Here are 17 crystals that contain mercury with their volume per atom, elastic constant C33, Poisson's ratio and density. The values come from r2SCAN calculations run in VASP.

```
crystal     structure  volume per atom (Å³)  C33 (GPa)  Poisson's ratio  density (g/cm³)
HgSe           P3_221                 27.84         39            0.229             8.34
GaHgSbTe          R3m                 31.95         94            0.288             6.75
GaHgSbS           R3m                 27.58        111            0.289             6.38
GaHgSbSe          R3m                 29.17        104            0.293             6.70
AlHgSbSe          R3m                 29.44        101            0.300             6.04
MgHgSn2As4        I-4                 28.05         75            0.300             5.64
Cu2HgSiSe4      I-42m                 22.55         82            0.332             6.18
Cu2HgSiS4       I-42m                 19.20        102            0.332             5.23
AlCuHg2Se4        I-4                 25.27         72            0.343             6.63
MgCdHgSe3        P3m1                 28.23         80            0.361             5.63
Hg4Te3Se        P-4m2                 34.06         51            0.361             7.70
Hg2TeS          I-42d                 30.53         59            0.367             7.63
Cd2HgSe3         P3m1                 29.20         80            0.369             6.28
Cd2HgTeS2        P3m1                 28.65         82            0.372             5.96
HgPb2TeS2        P3m1                 31.32         29            0.372             7.13
Hg4SeS3          P3m1                 27.05         88            0.383             7.50
HgPd           P4/mmm                 17.69        152            0.384            14.41
```

The highest Poisson's ratio belongs to HgPd (0.384), the lowest to HgSe (0.229). I don't see any clear relation between density and Poisson's ratio in this table. Splitting the table: 4 crystals contain antimony, and their mean Poisson's ratio is 0.292, against 0.347 for the remaining ones. GaHgSbS and Cd2HgSe3 have nearly the same density (6.38 g/cm³ and 6.28 g/cm³) but clearly different values of Poisson's ratio: 0.289 and 0.369. The series GaHgSbS 0.289, GaHgSbSe 0.293, GaHgSbTe 0.288 swaps one element for the next one down the group, but the Poisson's ratio follows no steady trend.